# Refractive index and density results for crystals that contain magnesium

All values in this table were calculated with PBEsol, using VASP 6.6.1. It covers the refractive index and density of 9 crystals that contain magnesium.

```
crystal     structure  long-wavelength refractive index  density (g/cm³)
MgMoPb2O6        I4/m                             2.715            8.414
Sr2MgMoO6        I4/m                             2.206            5.332
Mg3PbSe2S2       Cmmm                             2.881            4.929
Mg2SnO4         I-42d                             1.858            4.157
Mg3ZnO4          Pmm2                             1.843            3.774
CaMg3F8         Pm-3m                             1.482            3.390
Mg2CdS3         I-4m2                             2.170            3.061
LiMgN        P4_2/mmc                             2.259            2.432
MgSiP2         Pna2_1                             2.971            2.278
```

Sorting the entries by refractive index did not bring any order into the density. Averaged over the 4 crystals that contain oxygen, the density was 5.419 g/cm³. For the rest it was 3.218 g/cm³.